### Crystals that contain hafnium: computed mean nearest-neighbour distance and formation energy

The table below covers 15 crystals that contain hafnium. Its columns give the mean nearest-neighbour distance and formation energy. None of these values was measured. They come from MACE-MPA-0+D3(BJ) calculations in MACE 0.3.16.

```json
[
  {"crystal": "Hf3Ge3N8 (Imm2)", "mean nearest-neighbour distance (Å)": 1.9886, "formation energy (eV/atom)": -0.8300},
  {"crystal": "Hf2SeS3 (P-3m1)", "mean nearest-neighbour distance (Å)": 2.5555, "formation energy (eV/atom)": -1.6200},
  {"crystal": "HfGeSn2O8 (P2/m)", "mean nearest-neighbour distance (Å)": 2.0053, "formation energy (eV/atom)": -2.3386},
  {"crystal": "HfSiSnO6 (P2)", "mean nearest-neighbour distance (Å)": 1.7649, "formation energy (eV/atom)": -2.5890},
  {"crystal": "Hf2In2O7 (C2/m)", "mean nearest-neighbour distance (Å)": 1.9993, "formation energy (eV/atom)": -2.7030},
  {"crystal": "ZrHfPb2O6 (Amm2)", "mean nearest-neighbour distance (Å)": 2.1117, "formation energy (eV/atom)": -2.7112},
  {"crystal": "ZrHfPb2O6 (Pm)", "mean nearest-neighbour distance (Å)": 2.1135, "formation energy (eV/atom)": -2.7113},
  {"crystal": "Hf2SiSnO8 (Pm)", "mean nearest-neighbour distance (Å)": 1.9524, "formation energy (eV/atom)": -2.9835},
  {"crystal": "Zr2HfTiSO7 (C2)", "mean nearest-neighbour distance (Å)": 2.0464, "formation energy (eV/atom)": -3.1261},
  {"crystal": "SrHfAl2O6 (Imm2)", "mean nearest-neighbour distance (Å)": 1.9578, "formation energy (eV/atom)": -3.3106},
  {"crystal": "Ba2HfTiO6 (Amm2)", "mean nearest-neighbour distance (Å)": 2.1367, "formation energy (eV/atom)": -3.4679},
  {"crystal": "BaSrHfTiO6 (P4_2/mmc)", "mean nearest-neighbour distance (Å)": 2.1700, "formation energy (eV/atom)": -3.4687},
  {"crystal": "HfTiO4 (P2_12_12)", "mean nearest-neighbour distance (Å)": 1.9557, "formation energy (eV/atom)": -3.4708},
  {"crystal": "ZrHfO4 (P2_1/m)", "mean nearest-neighbour distance (Å)": 2.0675, "formation energy (eV/atom)": -3.6615},
  {"crystal": "ZrHf3O8 (P-43m)", "mean nearest-neighbour distance (Å)": 2.1074, "formation energy (eV/atom)": -3.6993}
]
```

Hf3Ge3N8 has the highest formation energy in the table, at -0.8300 eV/atom. ZrHf3O8 has the lowest formation energy, at -3.6993 eV/atom. In this table, the formation energy and the mean nearest-neighbour distance show no clear relation. The mean formation energy is -3.3834 eV/atom for the 4 crystals that contain titanium. It is -2.6507 eV/atom for all the others.